The table below lists the mean nearest-neighbour distance, surface energy and density of states near the Fermi level of 16 films with (001) faces, all calculated with PBE in VASP.

```
crystal        crystal structure    film  mean nearest-neighbour distance (Å)  surface energy (J/m²)  DOS within 0.2 eV of the Fermi level (states/eV per atom)
Hf3CN2(001)               I4/mmm  20.7 Å                                 2.25                   1.25                                                       0.23
Al2Cu3(001)                 C2/m  12.9 Å                                 2.53                   1.37                                                       0.31
ZrN(001)               rock salt  13.8 Å                                 2.24                   1.35                                                       0.31
HfTa2C3(001)                Immm   9.6 Å                                 2.21                   3.63                                                       0.36
Al2Cu(001)                  C2/m   4.5 Å                                 2.64                   0.78                                                       0.44
PtSn4(001)                  Ccce   6.5 Å                                 2.67                   0.56                                                       0.52
AlPd(001)                  P2_13   4.9 Å                                 2.54                   1.38                                                       0.54
NaIn(001)                  Fd-3m   9.3 Å                                 3.23                   0.42                                                       0.54
PdPtTe2(001)                C2/m  20.3 Å                                 2.60                   0.58                                                       0.56
BaNi2As2(001)               C2/m  11.8 Å                                 2.52                   0.60                                                       0.71
Mo(001)                      bcc  15.8 Å                                 2.68                   3.23                                                       0.87
WMo2(001)                   Fmmm   6.7 Å                                 2.68                   2.91                                                       0.99
VPt2(001)                   Immm  12.6 Å                                 2.70                   2.19                                                       1.17
IrRu(001)                   Pmmn  14.2 Å                                 2.65                   3.47                                                       1.24
Ti2Ag(001)                I4/mmm  18.1 Å                                 2.85                   2.75                                                       1.33
Pd2Pt(001)                I4/mmm  11.9 Å                                 2.77                   1.54                                                       2.10
```

Where the mean nearest-neighbour distance is larger, the density of states near the Fermi level is usually higher as well. The comparison of NaIn(001) with IrRu(001) goes against the trend. With 3.23 Å to 2.65 Å, NaIn(001) has the larger mean nearest-neighbour distance, but with 0.54 states/eV per atom to 1.24 states/eV per atom, its density of states near the Fermi level is the lower of the two. A further exception comes from Al2Cu(001) and BaNi2As2(001). The mean nearest-neighbour distance of Al2Cu(001) is larger, 2.64 Å compared with 2.52 Å, but its density of states near the Fermi level of 0.44 states/eV per atom is lower than the 0.71 states/eV per atom found for BaNi2As2(001). Although Al2Cu(001) and IrRu(001) barely differ in mean nearest-neighbour distance (2.64 Å and 2.65 Å), their density of states near the Fermi level is clearly different (0.44 states/eV per atom and 1.24 states/eV per atom).